Here we have calculated the distance to the site's neighbours and change in volume per atom for 14 point defects in crystals that contain carbon, using PET-OMAD-S as the method and UPET 0.3.1 as the program, and collected the results in a table.

```
crystal	crystal structure	defect	mean distance to neighbours (Å)	change in volume (%)
ZrNb3C4	R-3m	25% P	2.618	10.7
TaSiC2	P3m1	25% N, +4.5% biaxial strain in the (0001) plane	2.017	-0.3
Si6GeSn2C7	P3m1	14.3% P	2.243	7.5
HfTaC2	R-3m	14.3% W	2.225	-0.5
Ti4CN3	Cmmm	8.33% F	2.268	1.1
Ge7SnC4	Cm	8.33% Ga	2.339	3.6
TiMo3C2N2	P-3m1	25% O	2.216	-0.4
Nb2Si3C5	P3m1	8.33% Sb	2.083	2.0
TaNbC	P3m1	25% Hf	2.237	1.7
Ti4WC5	R-3m	6.67% N	2.222	-0.1
Si7SnC8	Cm	12.5% N	1.942	-0.8
Ta2C	CdI2 type	W-doped, cell of 27 atoms	2.151	-0.6
Cs2GeCS	P-6m2	Sb-doped, cell of 35 atoms	2.375	3.5
V2AlC	P6_3/mmc	Hg-doped, cell of 32 atoms	2.834	1.3
```

As a rule of thumb for this table, a larger distance to the site's neighbours mostly comes with a larger change in volume per atom, even if not every pair of crystals follows it. We should not expect the rule to hold for every pair. For Hg-doped V2AlC and Si6GeSn2C7 with 14.3% P, the distance to the site's neighbours values are 2.834 Å and 2.243 Å, so Hg-doped V2AlC has the larger one, but the change in volume per atom values are 1.3 % and 7.5 %, and the change in volume per atom of Hg-doped V2AlC is smaller. A second exception comes from HfTaC2 with 14.3% W and Nb2Si3C5 with 8.33% Sb. Of the two, HfTaC2 with 14.3% W has the larger distance to the site's neighbours, 2.225 Å against 2.083 Å, yet its change in volume per atom of -0.5 % is smaller than the 2.0 % of Nb2Si3C5 with 8.33% Sb. Of all the crystals listed, ZrNb3C4 with 25% P has the largest change in volume per atom (10.7 %) and Si7SnC8 with 12.5% N the smallest (-0.8 %). Averaged over the 3 crystals that contain germanium, the change in volume per atom is 4.9 %. For all the other crystals, the average is 1.3 %.